Crystals that contain cobalt: net spin moments per atom

Net spin moments per atom, calculated with PBEsol in SIESTA, for 15 crystals that contain cobalt. Values are below. Mean atomic mass here is a formula value, not an output of the runs.

| crystal | structure | net moment per atom (μB) | mean atomic mass (u) |
|---|---|---|---|
| LiCo6B4 | P-6m2 | 0.001 | 36.7 |
| CrCo2Pd3O6 | C2/m | 0.247 | 48.8 |
| LiCo6Bi4 | P-6m2 | 0.278 | 108.8 |
| CoNiPtRu | Pmm2 | 0.309 | 103.4 |
| K2NaCoF6 | F-43m | 0.400 | 27.4 |
| MnCoSn2 | Imm2 | 0.656 | 87.8 |
| Co3Ni4Pd8Pt | R3m | 0.682 | 91.1 |
| CoNiCu | P3m1 | 0.709 | 60.4 |
| CoNi3 | Cu3Au type | 0.917 | 58.8 |
| Co9Cu5 | P3m1 | 0.988 | 60.6 |
| CoPt | P2/m | 1.089 | 127.0 |
| Fe2CoNi4Pt | Pmm2 | 1.291 | 75.1 |
| Mn2Co2N | Cmmm | 1.342 | 48.3 |
| MnCo5Pt2 | I4/mmm | 1.473 | 92.5 |
| Fe3CoNi3 | Imm2 | 1.583 | 57.5 |

Net spin moment per atom runs from 0.001 μB for LiCo6B4 up to 1.583 μB for Fe3CoNi3. In this table, net spin moment per atom does not track mean atomic mass in any visible way. Co3Ni4Pd8Pt and MnCo5Pt2 have nearly the same mean atomic mass (91.1 u and 92.5 u). Their net spin moments per atom differ clearly: 0.682 μB and 1.473 μB. Of these crystals, 3 contain manganese. Their net spin moments per atom average 1.157 μB, against 0.708 μB for the others.